## A table of mean nearest-neighbour distance, density and density of states near the Fermi level for crystals of space group Amm2

The mean nearest-neighbour distance, density and density of states near the Fermi level shown for these 17 crystals of space group Amm2 are calculated values, obtained with PBE in VASP.

| crystal | mean nearest-neighbour distance (Å) | density (g/cm³) | DOS within 0.2 eV of the Fermi level (states/eV per atom) |
|---|---|---|---|
| W4MoN5 | 2.19 | 14.467 | 0.5 |
| Ta3CN2 | 2.10 | 13.680 | 0.2 |
| Ta4NbN5 | 2.23 | 13.457 | 0.0 |
| Zn3TlPt3Sn | 2.62 | 12.904 | 0.3 |
| Zn3AlPt3Sn | 2.62 | 12.039 | 0.3 |
| Ta2VCN2 | 2.02 | 11.166 | 0.2 |
| Mn3CuAu2Sn2 | 2.79 | 10.513 | 0.7 |
| Nb2Co3Mo3 | 2.58 | 9.310 | 1.3 |
| Cu3TeC | 2.18 | 7.775 | 0.5 |
| HfTi3N2 | 2.11 | 7.334 | 0.5 |
| GdScSb4 | 3.13 | 7.265 | 0.6 |
| Ba2TiRuO6 | 2.14 | 6.621 | 0.4 |
| Ga2In2SbN3 | 2.11 | 5.839 | 0.2 |
| Sr2Zr2Bi3Cl3 | 2.87 | 5.444 | 0.3 |
| Sc2Zr3Al3 | 2.99 | 4.437 | 0.9 |
| TiVSi4 | 2.48 | 4.259 | 0.5 |
| Mg3B5C | 1.96 | 2.784 | 0.2 |

Knowing the density of states near the Fermi level of a crystal here says little about its density. Among the 3 crystals that contain tantalum, the mean density is 12.768 g/cm³, compared with 7.928 g/cm³ among the others.